# Calculated maximum atomic spin moment and band gap of crystals that contain chromium

We report the maximum atomic spin moment and band gap of 10 crystals that contain chromium, calculated at the PBEsol level with GPAW. Prior to these calculations, the geometries were relaxed using rev-vdW-DF2.

```
crystal           max. spin moment of an atom (μB)  band gap (eV)
CrBr3 (R-3)                                  2.768          1.281
CrSBr (Pmmn)                                 2.741          0.203
CrAgP2Se6 (C2)                               2.708          0.500
CrGaS2Br2 (Pmm2)                             2.699          0.335
CrClO (P2/c)                                 2.594          1.293
CrTe2 (Pa-3)                                 2.566          0.000
CrTe2 (P-3m1)                                2.532          0.000
NbCrTe4 (P2/m)                               2.457          0.000
CrTeSe (P3m1)                                2.450          0.000
CrSeS (P3m1)                                 2.252          0.000
```

A larger band gap mostly goes with a larger maximum atomic spin moment, though not in every case. For CrClO and CrSBr, the trend is reversed: 1.293 eV against 0.203 eV in band gap, but 2.594 μB against 2.741 μB in maximum atomic spin moment, so the maximum atomic spin moment of CrClO is smaller. Crystals that contain tellurium (4 in total) have a mean band gap of 0.000 eV, against 0.602 eV for the others.